Crystals that contain niobium: formation energy and density

Listed here are 18 crystals that contain niobium with their formation energy and density, calculated with PBE in VASP.

| crystal | structure | formation energy (eV/atom) | density (g/cm³) |
|---|---|---|---|
| NbWCO | P3m1 | −0.540 | 9.8 |
| TiNb2C | R-3m | −0.335 | 6.7 |
| NbSi3Ge2C2 | P3m1 | 0.124 | 5.0 |
| Nb3VN4 | R-3m | −0.978 | 7.8 |
| NbV2MoO8 | Pmmm | −2.280 | 5.3 |
| NbInGeC | R3m | 0.355 | 6.2 |
| LiZrNbAg | Pmm2 | 0.192 | 6.8 |
| Nb3Al3Ru2 | Pmm2 | −0.338 | 7.4 |
| Ta3NbIr4 | I4/mmm | −0.583 | 18.1 |
| ZrNbZn2 | Amm2 | −0.074 | 7.4 |
| NbSnPb2O6 | Pmm2 | −1.719 | 7.3 |
| TiNbW2O8 | Cmm2 | −2.323 | 7.7 |
| NaTiNb2O6 | P4/mmm | −2.242 | 4.7 |
| Hf3NbO8 | P2/m | −3.260 | 8.3 |
| TaNb2Al7Cu | Cm | −0.268 | 5.8 |
| HfNbC2 | Pmmn | −0.826 | 10.3 |
| ZrNb2C3 | Immm | −0.729 | 7.3 |
| TaNbCo4 | P-3m1 | −0.185 | 11.1 |

At 0.355 eV/atom, the formation energy of NbInGeC is the highest in the set. The formation energy of Hf3NbO8 is the lowest, at −3.260 eV/atom. The density shows no clear trend with the formation energy. The mean formation energy is −2.061 eV/atom over the 6 crystals that contain oxygen and −0.304 eV/atom over the remaining ones.